Here we have 18 films that contain germanium, and for each one the table lists the surface energy and mean nearest-neighbour distance, which we calculated with PET-OMat-S in UPET 0.3.1.

```
crystal            crystal structure    film  surface energy (J/m²)  mean nearest-neighbour distance (Å)
NiPdGe(100)                   P4/nmm   7.2 Å                   1.44                                 2.41
ZrFe6Ge4(0001)                  R-3m  13.1 Å                   1.33                                 2.51
WMoSi3Ge(110)                   P4mm   4.6 Å                   1.83                                 2.53
Co2NiSiGe(11-20)                P3m1   5.7 Å                   1.68                                 2.33
MnNi2Ge2(001)                   Cmcm  14.9 Å                   0.83                                 2.39
NiPd2IrGe2(100)               P4/nmm   5.6 Å                   1.31                                 2.45
Mg2Ge(311)              antifluorite  17.3 Å                   1.03                                 2.69
SrPtGe3(100)                    I4mm   6.7 Å                   0.67                                 2.67
NiIrGe(001)                   P4/nmm  12.2 Å                   1.55                                 2.46
TiVNiGe(100)                  Pmn2_1   6.3 Å                   1.69                                 2.48
NiPtSiGe(100)                 Pmn2_1   5.2 Å                   1.24                                 2.35
LaCu2Ge2(100)                 I4/mmm   6.4 Å                   1.23                                 2.56
NiGe(100)                       Pnma  13.3 Å                   1.63                                 2.37
WMoSi2Ge2(010)                  Amm2   4.6 Å                   1.66                                 2.54
Co3Ge2(11-20)                  P-6m2   5.8 Å                   1.37                                 2.38
GeSn2Te2Se(11-20)               P3m1   8.7 Å                   0.17                                 2.81
GeO2(100)                     rutile  13.3 Å                   0.83                                 1.88
TiNiGe2(010)                  Pmn2_1  11.8 Å                   1.08                                 2.49
```

So here the surface energy doesn't follow the mean nearest-neighbour distance in any obvious way. Compare MnNi2Ge2(001) and NiGe(100). Their mean nearest-neighbour distance is nearly the same, 2.39 Å and 2.37 Å, but their surface energy differs clearly, 0.83 J/m² against 1.63 J/m². The mean nearest-neighbour distance spans from 1.88 Å for GeO2(100) up to 2.81 Å for GeSn2Te2Se(11-20).